### Calculated maximum gap near the Fermi level, defect formation energy and maximum shift of a host atom of point defects in crystals that contain aluminium

The table below lists the maximum gap near the Fermi level, defect formation energy and maximum shift of a host atom of 15 point defects in crystals that contain aluminium, which we calculate with PBEsol in VASP.

```
crystal     crystal structure                                                     defect  max. gap near the Fermi level (eV)  defect formation energy (eV)  max. shift of a host atom (Å)
AlInO3                    R3c                        Al-on-In antisite, cell of 40 atoms                               2.555                         -3.13                          0.227
AlAs                 wurtzite                           O interstitial, cell of 37 atoms                               1.402                         -1.70                          0.727
Al4SbAs2P                Pmm2                         P-on-Sb antisite, cell of 32 atoms                               0.875                         -0.92                          0.210
Al4GaAs5                  I-4                        Ga-on-Al antisite, cell of 30 atoms                               1.342                          0.25                          0.004
Sc3AlN4                 P-43m                        Al-on-Sc antisite, cell of 32 atoms                               2.465                          0.73                          0.139
Al2GaIn3N6               P3m1          Ga-on-Al antisite (site 2 of 2), cell of 36 atoms                               0.547                          1.59                          0.053
Sc2AlIn3N6                 Pm  N vacancy (next to 1 Al, 3 In and 2 Sc), cell of 23 atoms                               0.888                          2.59                          0.145
Al2S3                    R-3c                               Al vacancy, cell of 29 atoms                               2.106                          3.30                          0.166
InAlN2                   R-3m                        In-on-Al antisite, cell of 28 atoms                               1.841                          3.34                          0.128
AlGa2AsP2                  Cm                          Al interstitial, cell of 37 atoms                               0.644                          3.44                          0.158
Al2TeSe                     –                        Se vacancy, sheet, cell of 35 atoms                               0.907                          3.60                          0.330
YAlO3                    Imma                         Al-on-Y antisite, cell of 40 atoms                               4.290                          3.61                          0.520
Al5As3P2                   Cm                  P vacancy (site 1 of 2), cell of 29 atoms                               0.699                          4.10                          0.541
AlGa2N3                  P3m1                  N vacancy (site 4 of 6), cell of 47 atoms                               2.270                          5.69                          0.088
AlGa3O6                    R3                               Al vacancy, cell of 39 atoms                               3.093                         12.34                          0.232
```

The maximum gap near the Fermi level ranges from 0.547 eV for the Ga-on-Al antisite in Al2GaIn3N6 to 4.290 eV for the Al-on-Y antisite in YAlO3. The table shows no clear relation between the maximum shift of a host atom and the maximum gap near the Fermi level.